All the values in the table below come from calculations, not measurements: r2SCAN in VASP 6.6.1 was used to work out the gap between filled and empty levels, maximum shift of a host atom and defect formation energy of 6 point defects in crystals that contain germanium.

| crystal | crystal structure | defect | gap between filled and empty levels (eV) | max. shift of a host atom (Å) | defect formation energy (eV) |
|---|---|---|---|---|---|
| ZrSi4GeN8 | I-4 | Ge-on-Si antisite, cell of 28 atoms | 2.9 | 0.13 | 2.5 |
| Si5Ge3 | Cmm2 | Si-on-Ge antisite (next to 1 Ge and 3 Si), cell of 32 atoms | 0.6 | 0.04 | 0.0 |
| Si3Ge4Sn3 | Cm | Sn-on-Ge antisite (next to 2 Ge, 1 Si and 1 Sn), cell of 30 atoms | 0.4 | 0.14 | 0.2 |
| HfSiGeSnO8 | I-4m2 | H interstitial, cell of 25 atoms | 0.0 | 0.46 | 1.8 |
| Ge4SnTe3Se2 | Cm | H interstitial, cell of 31 atoms | 0.0 | 0.58 | 1.5 |
| SiGe5 | P-3m1 | Si vacancy, cell of 35 atoms | 0.0 | 0.39 | 3.0 |

The 3 crystals that contain tin have a mean gap between filled and empty levels of 0.1 eV, while the rest have a mean of 1.2 eV. Broadly speaking, where the gap between filled and empty levels is larger, the maximum shift of a host atom is smaller. Compare the Ge-on-Si antisite in ZrSi4GeN8 with the Si-on-Ge antisite in Si5Ge3. Although the Ge-on-Si antisite in ZrSi4GeN8 has the larger gap between filled and empty levels of the two (2.9 eV and 0.6 eV), its maximum shift of a host atom of 0.13 Å is larger than the 0.04 Å of the Si-on-Ge antisite in Si5Ge3. The defect energies are for neutral defects, with atoms exchanged with the pure elements.